### Results for crystals of space group P4/mmm: band gaps

We ran HSE06@PBE calculations in GPAW for 19 crystals of space group P4/mmm, and the table shows the resulting band gaps. The geometries going into these calculations come from a prior relaxation with r2SCAN. Keep in mind that the mean atomic mass comes from the chemical formula, not from the calculations.

\begin{tabular}{lrr}
\hline
crystal & mean atomic mass (u) & band gap (eV) \\
\hline
Tl2ICl & 142.78 & 2.3 \\
Cs2SnPbF6 & 70.57 & 2.8 \\
Ba2SrHf3O9 & 69.45 & 5.4 \\
Ba2ZrHfO6 & 64.04 & 5.1 \\
YBiCl6 & 63.82 & 3.3 \\
CaSn2PbO6 & 58.07 & 3.4 \\
Ba2ZrSnO6 & 58.06 & 3.9 \\
TaO2F & 57.99 & 3.4 \\
Sr2ZrHfO6 & 54.09 & 5.3 \\
W3MoO12 & 52.47 & 1.8 \\
K2SnPbF6 & 51.81 & 2.8 \\
BaSrZr2O6 & 50.34 & 5.1 \\
K2TaSbO6 & 47.69 & 2.4 \\
Ca2ZrHfO6 & 44.59 & 5.3 \\
Mg2ZrHfO6 & 41.43 & 2.1 \\
SrCaO2 & 39.92 & 5.2 \\
RbNaF2 & 36.61 & 6.8 \\
MgHfAl2O6 & 35.28 & 3.8 \\
Na4SeS & 33.83 & 3.2 \\
\hline
\end{tabular}

Of all entries, W3MoO12 has the smallest band gap and RbNaF2 the largest, at 1.8 eV and 6.8 eV respectively. We see no clear connection between mean atomic mass and band gap across these crystals. For Cs2SnPbF6 and Ba2SrHf3O9 the mean atomic mass is almost the same (70.57 u versus 69.45 u), yet the band gap of Cs2SnPbF6 is 2.8 eV and that of Ba2SrHf3O9 is 5.4 eV. If you split the table, the 4 crystals that contain strontium come to a mean band gap of 5.2 eV, compared with 3.5 eV for the rest.